**Band gap, volume per atom and density of crystals of four elements from calculation**

For 16 crystals of four elements, the band gap, volume per atom and density given below were calculated with r2SCAN+rVV10 using the unnamed plane-wave code.

| crystal | structure | band gap (eV) | volume per atom (Å³) | density (g/cm³) |
|---|---|---|---|---|
| Bi5SbTe3Se3 | P3m1 | 0.0 | 32.004 | 7.72 |
| Ba6GaBiO2 | P4/mmm | 0.0 | 31.727 | 5.94 |
| Y2Bi2AsCl | P3m1 | 0.0 | 29.868 | 6.54 |
| NaLiNb2Br12 | Pc | 1.7 | 28.774 | 4.24 |
| Sn3TeSeS | P3m1 | 0.4 | 27.654 | 5.95 |
| Cs4AgAu3O4 | Fmm2 | 1.6 | 26.076 | 6.87 |
| HfMoTe2Se2 | P3m1 | 0.0 | 25.290 | 7.52 |
| Ga4SbAsP2 | I-42m | 1.0 | 22.589 | 4.94 |
| TiTaMo2Se8 | Pmm2 | 0.0 | 21.386 | 6.81 |
| SiGe2Pb3C6 | P31m | 0.6 | 14.576 | 8.23 |
| NiPdSiGe | P2_1/m | 0.0 | 13.956 | 7.91 |
| Co2PdRuSi8 | Pmmm | 0.0 | 13.725 | 5.55 |
| Ba2VInO6 | P4/mmm | 0.0 | 13.485 | 6.61 |
| Sr3Fe2CoO6 | P4/mmm | 0.0 | 13.294 | 5.51 |
| Sc2TaBiO8 | I-4 | 2.0 | 11.239 | 7.48 |
| RuMo3CN3 | P3m1 | 0.0 | 10.068 | 9.13 |

- No clear link between density and volume per atom can be seen in these values.
- To obtain density, divide the mean atomic mass by the volume per atom. If the mass is in u and the volume in Å³, the result times 1.6605 is the density in g/cm³.
- Although the density of HfMoTe2Se2 (7.52 g/cm³) is close to that of Sc2TaBiO8 (7.48 g/cm³), their volumes per atom differ clearly: 25.290 Å³ against 11.239 Å³.
- Of all entries, Bi5SbTe3Se3 has the largest volume per atom (32.004 Å³) and RuMo3CN3 has the smallest (10.068 Å³).
- Of the crystals listed, 3 contain tellurium. Their mean volume per atom is 28.316 Å³, compared with 19.289 Å³ for the others.

Not all of these crystals have been made, and calculations like these cannot show whether they can be.